Listed here are 6 nitrogen-doped crystals with their maximum gap near the Fermi level and change in volume per atom, calculated at the PBEsol level using Quantum ESPRESSO.

```
crystal,crystal structure,defect,max. gap near the Fermi level (eV),change in volume (%)
CsHSO4,P2_1/c,"N-doped, cell of 28 atoms",4.443,1.529
Mg5ZnO6,C2/m,"N-doped, cell of 24 atoms",2.828,0.664
HfSi4C5,I-4,"N-doped, cell of 40 atoms",1.604,-0.557
IClO,R-3,"N-doped, cell of 36 atoms",0.877,-0.266
NbInC2,P6_3mc,"N-doped, cell of 32 atoms",0.468,-0.566
TiC,zinc blende,"N-doped, cell of 32 atoms",0.263,-0.712
```

Where one crystal has a larger maximum gap near the Fermi level than another, its change in volume per atom is in most cases larger too. N-doped HfSi4C5 does not fit this tendency: its maximum gap near the Fermi level is larger than that of N-doped IClO (1.604 eV against 0.877 eV), yet its change in volume per atom is smaller (-0.557 % against -0.266 %). The mean change in volume per atom is 0.642 % for the 3 crystals that contain oxygen and -0.612 % for the others.